Table of distance to the site's neighbours and change in volume per atom for point defects in crystals that contain palladium

Below are the distance to the site's neighbours and change in volume per atom of 17 point defects in crystals that contain palladium. They were calculated with MACE-MPA-0. The program was MACE 0.3.16.

```
crystal      crystal structure                                           defect  mean distance to neighbours (Å)  change in volume (%)
Co4PdPt3                  Pmmm                                         16.7% Al                           2.6362                 -1.08
FePd3               Cu3Au type                       Cu-doped, cell of 32 atoms                           2.7287                 -0.61
Cu3Pd                     R-3m    25% Zn, −1% biaxial strain in the (111) plane                           2.5756                 -0.35
CoPdO2                    R-3m                        N-doped, cell of 28 atoms                           1.9193                  0.19
AlFeCu3Pd3               P-4m2                                         8.33% Ga                           2.6833                  0.60
Co5PdPt4                P4/mmm                                         12.5% Au                           2.7006                  0.67
Co2Pd                CdI2 type                                         5.56% Zn                           2.6523                  1.00
ThAl8Pd4                I4/mmm                                           25% Zn                           2.7271                  1.01
In3Pd2                   P-3m1                                         5.56% Pb                           2.8560                  1.01
HfAlPd            half-Heusler                                           25% Ag                           2.7387                  1.05
Ni5Pd2IrSi8                 Pm                                           20% Li                           2.6044                  1.26
Na2PdC2                  P-3m1  25% B, −1.2% biaxial strain in the (0001) plane                           1.4001                  1.34
Ga3Pd7                    C2/m                                         7.14% In                           2.8933                  1.74
NiPdSi2                 P2_1/m                                           25% Ga                           2.5497                  2.50
HgPd                    P4/mmm                                           25% Au                           2.9757                  2.61
Ni3PdSi4                    Pm                                         16.7% Zn                           2.6113                  2.95
Pd3PtSi2Ge2                 Pm                                           25% Pb                           2.8268                  4.69
```

Knowing the change in volume per atom of a crystal here says little about its distance to the site's neighbours. The largest distance to the site's neighbours belongs to HgPd with 25% Au. The smallest distance to the site's neighbours belongs to Na2PdC2 with 25% B.